Calculated values, LDA in Quantum ESPRESSO 7.5: band gap and effective hole mass for 12 crystals that contain zirconium, one row per crystal. Geometries: relaxed earlier with PBEsol, then kept fixed for these calculations. Unlike the other columns, the mean atomic mass is not computed but read off the formula.

| crystal | structure | band gap (eV) | hole mass (mₑ) | mean atomic mass (u) |
|---|---|---|---|---|
| ZrHfO4 | Pc | 3.935 | 1.9 | 55.6 |
| ZrHf3O8 | P2_1 | 3.772 | 3.6 | 62.9 |
| Zr2HfPb3O9 | P3m1 | 2.983 | 0.9 | 75.1 |
| ZrSi4GeN8 | Pm | 2.507 | 1.3 | 27.7 |
| BaZrAl2O6 | P2_1/m | 2.199 | 1.5 | 37.9 |
| ZrHfPb2O6 | P4mm | 2.146 | 0.6 | 78.0 |
| MgZrAl2O6 | P4/mmm | 1.940 | 1.8 | 26.5 |
| ZrSn3C4 | P-43m | 1.609 | 0.7 | 61.9 |
| La2ZrPbO6 | P2_1/c | 1.051 | 1.7 | 67.2 |
| ZrHfS4 | Pc | 0.855 | 0.4 | 66.3 |
| ZrS2 | Pca2_1 | 0.787 | 0.4 | 51.8 |
| ZrSiC2 | P6_3mc | 0.766 | 0.7 | 35.8 |

I split the table: the 7 crystals that contain oxygen average 1.7 mₑ in effective hole mass, the remaining ones 0.7 mₑ. On the whole the effective hole mass goes up with the band gap, with some exceptions. One exception is Zr2HfPb3O9: its band gap is larger than that of MgZrAl2O6 (2.983 eV against 1.940 eV), yet its effective hole mass is smaller (0.9 mₑ against 1.8 mₑ).